Calculated band gaps of crystals of space group Imm2 that contain phosphorus

For this report I calculated the band gaps of 6 crystals of space group Imm2 that contain phosphorus, using PBE in GPAW 26.7.0 with local orbitals, and the results are gathered in the table below. All structures had first been relaxed with PBEsol, and these relaxed structures were then used for the calculations. The mean atomic mass in the table is not a calculated result, as it follows directly from the chemical formula.

| crystal | mean atomic mass (u) | band gap (eV) |
|---|---|---|
| Al4In4Bi4AsP3 | 98 | 0.00 |
| Ga3As2P | 65 | 0.97 |
| Ga3AsP2 | 58 | 1.42 |
| Al3In2P5 | 47 | 1.30 |
| Al2GaAsP2 | 43 | 1.48 |
| AlGa2P3 | 43 | 1.66 |

There is a general tendency for the mean atomic mass to be lower where the band gap is larger. Ga3AsP2 and Al3In2P5 are a case where the tendency fails, since Ga3AsP2 has the larger band gap (1.42 eV compared with 1.30 eV) but a mean atomic mass that is higher (58 u compared with 47 u). The band gap is largest for AlGa2P3, at 1.66 eV, and smallest for Al4In4Bi4AsP3, at 0.00 eV.